Change in volume per atom, distance to the site's neighbours and gap between filled and empty levels, computed for point defects in crystals that contain oxygen

The table lists change in volume per atom, distance to the site's neighbours and gap between filled and empty levels for 14 point defects in crystals that contain oxygen. All values were calculated at the r2SCAN level with VASP.

| crystal | crystal structure | defect | change in volume (%) | mean distance to neighbours (Å) | gap between filled and empty levels (eV) |
|---|---|---|---|---|---|
| Si2GeSnO8 | Cmm2 | 12.5% H | 4.79 | 2.04 | 0.00 |
| LiNbO2 | P6_3/mmc | Br-doped, cell of 32 atoms | 30.33 | 2.98 | 0.00 |
| Al6O | R-3m | 12.5% Cl | -0.37 | 2.71 | 0.00 |
| VCrO4 | Cmcm | 25% Mo | 2.06 | 1.79 | 0.00 |
| Zn4GeSnO8 | F-43m | Bi-doped, cell of 28 atoms | 7.84 | 2.32 | 0.00 |
| Li2ZrTeO6 | R3 | Hg-doped, cell of 40 atoms | 4.43 | 2.18 | 0.00 |
| AlBO3 | R-3c | Ni-doped, cell of 40 atoms | 1.03 | 1.99 | 0.32 |
| ZrO2 | P4_2/nmc | 12.5% Ag | 1.46 | 2.08 | 0.41 |
| SnSiO4 | P2_1 | Bi-doped, cell of 24 atoms | 3.05 | 2.21 | 0.53 |
| Mg4CdO5 | I-4m2 | 10% N | 1.60 | 2.05 | 0.82 |
| NaLiGeTeO6 | R3 | V-doped, cell of 40 atoms | 0.42 | 1.94 | 1.08 |
| InBO3 | R-3c | 16.7% N | 2.45 | 1.46 | 1.58 |
| Zn2SiO4 | I-42d | Ge-doped, cell of 28 atoms | 1.65 | 1.76 | 3.11 |
| Mg3ZnGe2O8 | R-3m | Si-doped, cell of 28 atoms | -1.67 | 1.67 | 3.35 |

Mean gap between filled and empty levels: 2.15 eV for the 3 crystals that contain zinc, 0.43 eV for the rest. A larger gap between filled and empty levels mostly goes with a smaller distance to the site's neighbours. Bi-doped SnSiO4 departs from the tendency relative to VCrO4 with 25% Mo: gap between filled and empty levels 0.53 eV against 0.00 eV, distance to the site's neighbours 2.21 Å against 1.79 Å. Its distance to the site's neighbours is thus larger although its gap between filled and empty levels is larger.